# Crystals that contain germanium, with calculated elastic constant C11 and density

Listed here are 13 crystals that contain germanium together with their elastic constant C11 and density. The values were computed with MACE-MPA-0 in MACE 0.3.16.

| crystal | structure | C11 (GPa) | density (g/cm³) |
|---|---|---|---|
| In2CdGeAs4 | I-42m | 71 | 5.276 |
| HfTiGe2O6 | P4/mmm | 241 | 5.997 |
| ZrGe5Sn4 | R3m | 65 | 5.266 |
| Ge11Sn | P3m1 | 123 | 5.227 |
| V4GeSnC4 | P3m1 | 200 | 5.496 |
| Ge5SnN8 | R-3m | 389 | 6.507 |
| GeSnTeS | R3m | 67 | 5.312 |
| Ni2SiGe | P4/mmm | 160 | 7.096 |
| Co3Pd3Si2Ge | P-6 | 253 | 8.914 |
| Co3MoGe4 | R3 | 243 | 8.765 |
| Zr3Ge4Sn | P-43m | 59 | 4.804 |
| Pd3Pt3Si2Ge | P-6 | 251 | 12.669 |
| VPt4Ge | P-6m2 | 275 | 16.250 |

The data show that a higher density is usually found alongside a higher elastic constant C11. Against the tendency, Ge5SnN8 shows a higher elastic constant C11 than Pd3Pt3Si2Ge (389 GPa against 251 GPa) together with a lower density (6.507 g/cm³ against 12.669 g/cm³). Likewise, HfTiGe2O6 has the higher elastic constant C11 when compared with Ni2SiGe, with 241 GPa against 160 GPa. Its density is nevertheless lower: 5.997 g/cm³ for HfTiGe2O6 and 7.096 g/cm³ for Ni2SiGe. The highest elastic constant C11 in the table is that of Ge5SnN8, at 389 GPa, and the lowest is that of Zr3Ge4Sn, at 59 GPa.

These results say nothing about whether every crystal listed can be synthesised. Several exist only on paper.